For 13 films that contain selenium, the table gives the work function and density of states near the Fermi level. These are calculated values, obtained with PBE in GPAW.

| crystal | crystal structure | film | work function (eV) | DOS within 0.2 eV of the Fermi level (states/eV per atom) |
|---|---|---|---|---|
| Ag5Se3Br2(110) | – | 10 Å, Br at the surface | 5.809 | 0.76 |
| AgSe(110) | – | 10 Å, Se at the surface | 5.791 | 0.92 |
| ZnCuSe2(11-20) | R3m | 5.9 Å | 5.621 | 0.94 |
| CuSe(10-10) | NiAs type | 13.4 Å | 5.429 | 0.69 |
| Ag5Te2Se3(110) | – | 10 Å, Te at the surface | 5.364 | 0.87 |
| Si3Sn3Se2O10(010) | – | 10 Å, Se at the surface | 5.200 | 0.15 |
| PdSe2(010) | Pa-3 | 6.3 Å | 5.105 | 0.25 |
| NiCuTeSe(10-10) | – | 7 Å, Se at the surface | 5.086 | 0.81 |
| FeSe(10-10) | wurtzite | 10.1 Å | 5.025 | 0.68 |
| Mn3Zn3Te4Se2(10-10) | – | 11 Å, Se at the surface | 4.960 | 0.28 |
| Pd2TeSe(11-20) | P-6m2 | 4.1 Å | 4.500 | 1.19 |
| Nb3W3Se2O10(010) | – | 11 Å, Se at the surface | 4.491 | 0.70 |
| Na2SeO(110) | P4/mmm | 6.2 Å | 4.316 | 0.97 |

In this table, the density of states near the Fermi level and the work function show no clear relation to each other.